These 7 crystals of three elements are listed with their Poisson's ratio, longitudinal speed of sound and transverse speed of sound, which we calculated with PBEsol in VASP.

\begin{tabular}{lrrr}
\hline
crystal & Poisson's ratio & longitudinal speed of sound (km/s) & transverse speed of sound (km/s) \\
\hline
SrYPb6 (Fm-3m) & 0.34 & 2.650 & 1.3 \\
K2NiAs2 (Cmcm) & 0.27 & 3.342 & 1.9 \\
KCu4S3 (P4/mmm) & 0.32 & 4.135 & 2.1 \\
La2PTe (P4/mmm) & 0.27 & 4.470 & 2.5 \\
HfTeF2 (P4/mmm) & 0.30 & 4.808 & 2.6 \\
Al4RuOs (Cmmm) & 0.21 & 6.837 & 4.2 \\
LiNbO3 (P4/mbm) & 0.23 & 8.078 & 4.8 \\
\hline
\end{tabular}

As the transverse speed of sound goes up, the Poisson's ratio mostly goes down. Take HfTeF2 and K2NiAs2: the transverse speed of sound is higher for HfTeF2 (2.6 km/s against 1.9 km/s), but the Poisson's ratio is higher (0.30 against 0.27).